## Results for the electron affinity, ionisation energy and band gap of sheets that contain tin

Calculations with LDA in VASP gave the electron affinity, ionisation energy and band gap for 6 sheets that contain tin, which are tabulated below. Prior to these calculations, the structures were relaxed with rev-vdW-DF2.

| crystal | form | electron affinity (eV) | ionisation energy (eV) | band gap (eV) |
|---|---|---|---|---|
| GeSnSe2 | 4 layers | 4.34 | 4.929 | 0.590 |
| SnBiSbTe4 | single layer | 4.58 | 5.214 | 0.630 |
| GeSnS3 | 2 layers | 4.32 | 5.728 | 1.411 |
| SnSe | 4 layers | 4.01 | 4.623 | 0.616 |
| Sn2AsBr | 2 layers | 4.97 | 5.377 | 0.412 |
| GeSnBi4Te8 | 2 layers | 4.64 | 5.128 | 0.492 |

The largest band gap in the table was found for GeSnS3, at 1.411 eV, and the smallest for Sn2AsBr, at 0.412 eV. The data showed a general tendency for the band gap to be smaller where the electron affinity was larger. The tendency did not hold for SnBiSbTe4 compared with GeSnSe2: with a larger electron affinity (4.58 eV against 4.34 eV), SnBiSbTe4 had a larger band gap, 0.630 eV against 0.590 eV. For GeSnSe2 and GeSnS3, the electron affinity was almost equal (4.34 eV against 4.32 eV), whereas the band gap differed clearly (0.590 eV against 1.411 eV).